For 15 crystals of space group P-3m1 we calculated the band gap, elastic constant C11 and lattice parameter a with LDA, using CP2K 2026.2. The results are collected in the table below.

```
crystal    band gap (eV)  C11 (GPa)   a (Å)
SbTe                 0.0         90  4.2935
GeSnTe4              0.0         75  4.2328
BiSe                 0.0         93  4.1896
Sn6SeS5              0.0        111  4.0496
In2SeS               0.5         76  3.9016
In2Se2S              0.0         99  3.8723
ZrSeS                0.0        129  3.6389
Ga2SeS               1.1        113  3.6342
Al2SeS               1.1        108  3.6052
ZrTiSe4              0.0        117  3.5819
ZrTiSe2S2            0.0        136  3.5197
ZrTiS4               0.0        155  3.4598
Al2S3                0.9        172  3.4369
Sc2InN3              0.9        424  3.1984
Sc2AlN3              0.2        468  3.0493
```

Values of the elastic constant C11 range from 75 GPa for GeSnTe4 to 468 GPa for Sc2AlN3. The elastic constant C11 broadly decreases as the lattice parameter a increases across the table. This tendency is not without exceptions. BiSe has a larger lattice parameter a than In2SeS (4.1896 Å against 3.9016 Å), yet its elastic constant C11 is higher (93 GPa against 76 GPa). Sn6SeS5 and In2Se2S likewise run against the trend, since Sn6SeS5 has the larger lattice parameter a (4.0496 Å against 3.8723 Å) but a higher elastic constant C11 (111 GPa against 99 GPa). Of the crystals in the table, 9 contain selenium. Their mean elastic constant C11 is 109 GPa, whereas the remaining crystals average 231 GPa. In the series Al2SeS 108 GPa, Ga2SeS 113 GPa, In2SeS 76 GPa, in which a single element is replaced by the next one down its group, the elastic constant C11 does not change monotonically.